Calculated maximum shift of a host atom, defect formation energy and gap between filled and empty levels for oxygen interstitials

This page collects the calculated maximum shift of a host atom, defect formation energy and gap between filled and empty levels of 15 oxygen interstitials, obtained with LDA in CP2K.

```
crystal,crystal structure,defect,max. shift of a host atom (Å),defect formation energy (eV),gap between filled and empty levels (eV)
Mg2H2O3,P-3m1,"O interstitial, cell of 29 atoms",1.08,1.10,4.2
K3I2Cl,C2/m,"O interstitial, +2.4% biaxial strain in the (11-20) plane, cell of 25 atoms",0.74,0.47,2.0
BiBrO,P4/nmm,"O interstitial, cell of 25 atoms",0.74,0.78,1.9
ZnAl2S4,spinel,"O interstitial, cell of 29 atoms",0.71,-0.88,1.7
GaAl3N4,R-3m,"O interstitial, cell of 33 atoms",0.68,1.42,3.0
SiGeSn2O8,Cmm2,"O interstitial, cell of 25 atoms",0.56,2.48,2.0
Si3Ge3N8,C2,"O interstitial, cell of 29 atoms",0.52,0.96,2.9
Ag2O,P4_2/nnm,"O interstitial, +1.5% biaxial strain in the (001) plane, cell of 25 atoms",0.49,0.70,0.0
Se,P3_121,"O interstitial, cell of 28 atoms",0.47,0.02,0.3
MgIn2S4,spinel,"O interstitial, cell of 29 atoms",0.47,-0.80,1.2
GaP,zinc blende,"O interstitial, cell of 33 atoms",0.47,-1.41,1.3
Al4AsP3,I-42m,"O interstitial, −0.5% biaxial strain in the (001) plane, cell of 41 atoms",0.43,-2.21,1.5
Ge,P6_3/mmc,"O interstitial, +1.2% biaxial strain in the (0001) plane, cell of 37 atoms",0.41,-1.92,0.0
Si,R-3m,"O interstitial, −2% biaxial strain in the (111) plane, cell of 33 atoms",0.41,-2.80,0.5
C,R-3m,"O interstitial, cell of 33 atoms",0.17,2.07,0.3
```

A larger maximum shift of a host atom tends to go with a larger gap between filled and empty levels. The O interstitial in Ag2O and the O interstitial in Al4AsP3 are an exception. With 0.49 Å against 0.43 Å, the O interstitial in Ag2O has the larger maximum shift of a host atom, yet its gap between filled and empty levels of 0.0 eV is smaller than the 1.5 eV of the O interstitial in Al4AsP3. The O interstitial in Mg2H2O3 has the largest maximum shift of a host atom in the table, 1.08 Å, and the O interstitial in C the smallest maximum shift of a host atom, 0.17 Å. The 4 crystals that contain oxygen have a mean maximum shift of a host atom of 0.72 Å, the others one of 0.50 Å. The energies given are for neutral defects whose atoms are exchanged with the pure elements.